# Calculated maximum shift of a host atom and defect formation energy for point defects in crystals that contain bismuth

For 9 point defects in crystals that contain bismuth, the maximum shift of a host atom and defect formation energy were calculated with LDA using VASP, and the results are collected in the table below.

<table>
<tr><th>crystal</th><th>crystal structure</th><th>defect</th><th>max. shift of a host atom (Å)</th><th>defect formation energy (eV)</th></tr>
<tr><td>BiSb3Te6</td><td>–</td><td>Te vacancy (site 6 of 6), sheet, cell of 19 atoms</td><td>0.22</td><td>1.3</td></tr>
<tr><td>ZrPbBi2O6</td><td>R3</td><td>Pb-on-Bi antisite (site 2 of 2), cell of 30 atoms</td><td>0.26</td><td>0.8</td></tr>
<tr><td>BiSbTe3</td><td>–</td><td>Te-on-Bi antisite, sheet, cell of 20 atoms</td><td>0.43</td><td>1.1</td></tr>
<tr><td>SnBiSbS4</td><td>–</td><td>Bi-on-Sb antisite, sheet, cell of 28 atoms</td><td>0.12</td><td>-0.3</td></tr>
<tr><td>YPtBi</td><td>half-Heusler</td><td>Pt-on-Bi antisite, cell of 24 atoms</td><td>0.12</td><td>2.0</td></tr>
<tr><td>ScBiTeSeS</td><td>–</td><td>Se-on-S antisite (next to 2 Bi and 4 Sc), sheet, cell of 20 atoms</td><td>0.09</td><td>0.4</td></tr>
<tr><td>PtBi</td><td>NiAs type</td><td>Pt vacancy, cell of 31 atoms</td><td>0.06</td><td>0.7</td></tr>
<tr><td>LuPtBi</td><td>half-Heusler</td><td>Lu vacancy, cell of 23 atoms</td><td>0.11</td><td>3.9</td></tr>
<tr><td>CuBiSeO</td><td>P4/nmm</td><td>O vacancy, cell of 31 atoms</td><td>0.21</td><td>3.9</td></tr>
</table>

For this set of crystals, the maximum shift of a host atom neither rises nor falls consistently with the defect formation energy. Each defect is neutral, and its energy is calculated with the pure elements as the source or sink of atoms.